The table below lists volume per atom and density for 8 crystals of three elements, calculated with PBE in the unnamed plane-wave code. The mean atomic mass requires no calculation of the kind described here. It is fixed by the formula.

```
crystal    structure  mean atomic mass (u)  volume per atom (Å³)  density (g/cm³)
YNbN3         P4/mbm                    45                  12.5              5.9
CdCo3B         Pm-3m                    60                  11.8              8.5
Si3Bi2Te2     I4/mmm                   108                  29.2              6.1
Mg3Cd2Te3   P6_3/mcm                    85                  32.1              4.4
Al3GaSb4        P3m1                    80                  30.1              4.4
Li2Mo3Sb       P-6m2                    71                  36.6              3.2
Si2Sb2Se      P6/mmm                    76                  24.3              5.2
PtSiGe3       P3_121                    88                  18.8              7.8
```

As a tendency, the crystals whose volume per atom is larger show a lower density. One departure from this concerns Si3Bi2Te2 and YNbN3. Although the volume per atom of Si3Bi2Te2 is larger, at 29.2 Å³ against 12.5 Å³, its density is higher, at 6.1 g/cm³ against 5.9 g/cm³. Although each atom of Si3Bi2Te2 takes up more room than in YNbN3, Si3Bi2Te2 has the higher density. This follows from its mean atomic mass, 108 u, compared with 45 u for YNbN3. Density is mean atomic mass over volume per atom, and here the difference in mass is the larger effect.